# Density of states near the Fermi level and surface energy in films that contain tantalum

Here we look at 9 films that contain tantalum. The table shows their density of states near the Fermi level and surface energy. We calculated these values with PBE, using Quantum ESPRESSO 7.5.

```json
[
  {"crystal": "TiTa(010)", "crystal structure": "Cmmm", "film": "4.6 Å", "DOS within 0.2 eV of the Fermi level (states/eV per atom)": 1.906, "surface energy (J/m²)": 2.060},
  {"crystal": "TaV(100)", "crystal structure": "Cmmm", "film": "9.6 Å", "DOS within 0.2 eV of the Fermi level (states/eV per atom)": 1.104, "surface energy (J/m²)": 2.372},
  {"crystal": "TaW2Mo2(110)", "crystal structure": "I4/mmm", "film": "6.8 Å", "DOS within 0.2 eV of the Fermi level (states/eV per atom)": 1.000, "surface energy (J/m²)": 3.106},
  {"crystal": "TaNbRu2(110)", "crystal structure": "P4/mmm", "film": "6.5 Å", "DOS within 0.2 eV of the Fermi level (states/eV per atom)": 0.917, "surface energy (J/m²)": 2.372},
  {"crystal": "TaNbCN(010)", "crystal structure": "Cm", "film": "7.5 Å", "DOS within 0.2 eV of the Fermi level (states/eV per atom)": 0.688, "surface energy (J/m²)": 2.740},
  {"crystal": "Ta2NbSi6(001)", "crystal structure": "C222", "film": "19.8 Å", "DOS within 0.2 eV of the Fermi level (states/eV per atom)": 0.587, "surface energy (J/m²)": 2.406},
  {"crystal": "Ta2WMoSi8(010)", "crystal structure": "Cmm2", "film": "8.0 Å", "DOS within 0.2 eV of the Fermi level (states/eV per atom)": 0.492, "surface energy (J/m²)": 2.086},
  {"crystal": "TaNbC2(10-10)", "crystal structure": "R-3m", "film": "4.6 Å", "DOS within 0.2 eV of the Fermi level (states/eV per atom)": 0.483, "surface energy (J/m²)": 3.424},
  {"crystal": "TaNbVC3(010)", "crystal structure": "Imm2", "film": "8.8 Å", "DOS within 0.2 eV of the Fermi level (states/eV per atom)": 0.458, "surface energy (J/m²)": 1.345}
]
```

Let us start with the density of states near the Fermi level. TiTa(010) has the highest density of states near the Fermi level in the table, at 1.906 states/eV per atom. TaNbVC3(010) has the lowest, at 0.458 states/eV per atom. We looked for a connection between the density of states near the Fermi level and the surface energy. In this table, none is clearly visible. Take the 5 crystals that contain niobium. Their density of states near the Fermi level averages 0.627 states/eV per atom. The other crystals average 1.125 states/eV per atom.